**Computed Young's modulus, bulk modulus and density for a set of crystals that contain silicon**

The table below lists the Young's modulus, bulk modulus and density of 7 crystals that contain silicon, calculated with MACE-MPA-0 in MACE 0.3.16.

```
crystal    structure  Young's modulus (GPa)  bulk modulus (GPa)  density (g/cm³)
TiSiSn2O8         Pm                  261.6                 197              5.6
Si8Ge3C5       I-4m2                  140.8                 133              3.7
NbVSi2          Pmmm                  187.5                 181              5.7
HfSiGe2O8        P-1                  321.1                 217              6.7
Co4NiSi10       Immm                  188.8                 192              4.9
YScSi2O7          C2                  165.9                 141              3.6
SnSiO4      P2_12_12                  302.6                 229              5.8
```

The highest density in the table belongs to HfSiGe2O8, with 6.7 g/cm³. At the other end of the range lies YScSi2O7, with 3.6 g/cm³. The data suggest a general tendency: where the Young's modulus is higher, the density is usually higher too. One departure from the trend concerns TiSiSn2O8 and NbVSi2. With 261.6 GPa against 187.5 GPa, TiSiSn2O8 has the higher Young's modulus, but its density (5.6 g/cm³) is lower than that of NbVSi2 (5.7 g/cm³).